For 7 crystals that contain aluminium, we calculated the mean nearest-neighbour distance and density with SOGGA, using VASP, and the results are collected in the table below. No calculation is needed for the mean atomic mass, which follows from the formula of each crystal.

| crystal | structure | mean atomic mass (u) | mean nearest-neighbour distance (Å) | density (g/cm³) |
|---|---|---|---|---|
| Mg2AlCuSe4 | I-42m | 57 | 2.44 | 4.027 |
| AlWSe4 | Cmmm | 88 | 2.47 | 6.759 |
| Al3Ru3W2 | P-6m2 | 94 | 2.65 | 10.996 |
| Al4GaCu5 | P4/mmm | 50 | 2.57 | 6.333 |
| AlWSe2S2 | Cmmm | 72 | 2.38 | 6.035 |
| Mn2Al | I4/mmm | 46 | 2.39 | 6.788 |
| AlSe | rock salt | 53 | 2.69 | 4.526 |

Of all the entries, Al3Ru3W2 reaches the highest density, 10.996 g/cm³, whereas Mg2AlCuSe4 shows the lowest, 4.027 g/cm³. Sorting the crystals by density brings no visible order to their mean atomic mass. The 4 crystals that contain selenium have a mean density of 5.337 g/cm³, while the others average 8.039 g/cm³.